**Crystals of four elements: calculated formation energy, volume per atom, minimum optical phonon frequency and maximum zone-centre phonon frequency without LO shift**

Calculations with PET-OMAD-S in UPET supplied the formation energy, volume per atom, minimum optical phonon frequency and maximum zone-centre phonon frequency without LO shift shown here for 6 crystals of four elements.

| crystal | formation energy (eV/atom) | volume per atom (Å³) | min. optical phonon at Γ (cm⁻¹) | max. phonon at Γ, no LO shift (cm⁻¹) |
|---|---|---|---|---|
| Y2Sc2Al3N7 (Cm) | -1.514 | 11.338 | -227.72 | 731.33 |
| Ga3In3Sb4As2 (Cm) | -0.114 | 29.364 | 29.68 | 224.31 |
| NaTi2PC (P4mm) | -0.417 | 18.770 | 106.98 | 583.28 |
| Ta2WCN2 (Amm2) | -0.818 | 11.250 | 157.94 | 747.95 |
| ZnSiAsP (P3m1) | -0.166 | 20.275 | 73.28 | 509.59 |
| AlGa3Sb2As2 (Cmm2) | -0.205 | 25.643 | 60.72 | 325.83 |

Sorted by maximum zone-centre phonon frequency without LO shift, the crystals fall in exactly the reverse order of that by volume per atom, without exception. Mean volume per atom: 25.094 Å³ for the 3 crystals that contain arsenic, 13.786 Å³ for the others.

Sign convention: a negative value in the phonon frequency column marks an imaginary mode, and such a mode means the structure is unstable in this form.